Results for mean nearest-neighbour distance, minimum optical phonon frequency and maximum zone-centre phonon frequency without LO shift of crystals of space group I4/mmm that contain palladium

Below, 10 crystals of space group I4/mmm that contain palladium are listed together with their mean nearest-neighbour distance, minimum optical phonon frequency and maximum zone-centre phonon frequency without LO shift, which were obtained from PET-OMat-S calculations in UPET 0.3.1. The values of mean atomic mass were obtained from the formula, not from the calculations.

```
crystal   mean nearest-neighbour distance (Å)  min. optical phonon at Γ (cm⁻¹)  mean atomic mass (u)  max. phonon at Γ, no LO shift (cm⁻¹)
PdIr2                                  2.6946                            119.1                 163.6                                   189
Al2Ni5Pd                               2.5453                             96.7                  56.7                                   347
Au5Pd3                                 2.8641                             59.9                 163.0                                   174
Ag3Pd                                  2.8787                            113.8                 107.5                                   173
CePd2P2                                2.5176                             75.9                  83.0                                   400
Fe2Pd3                                 2.6057                             96.7                  86.2                                   202
BaPd2As2                               2.7760                            -43.9                 100.0                                   164
GdPd2P2                                2.4980                             61.9                  86.4                                   424
Ag2PdH4                                1.8667                           -343.6                  46.6                                  1667
Hf2Pd                                  2.8925                            101.9                 154.5                                   163
```

Crystals with a higher maximum zone-centre phonon frequency without LO shift tend to have a smaller mean nearest-neighbour distance. One exception is given by Au5Pd3, whose maximum zone-centre phonon frequency without LO shift (174 cm⁻¹) is higher than that of BaPd2As2 (164 cm⁻¹) while its mean nearest-neighbour distance (2.8641 Å) is larger than that of BaPd2As2 (2.7760 Å). Of all entries, Hf2Pd has the largest mean nearest-neighbour distance, at 2.8925 Å, while Ag2PdH4 has the smallest, at 1.8667 Å.

Imaginary phonon frequencies are reported as negative values in the table below. Any structure for which such a value is found is not stable in the given form.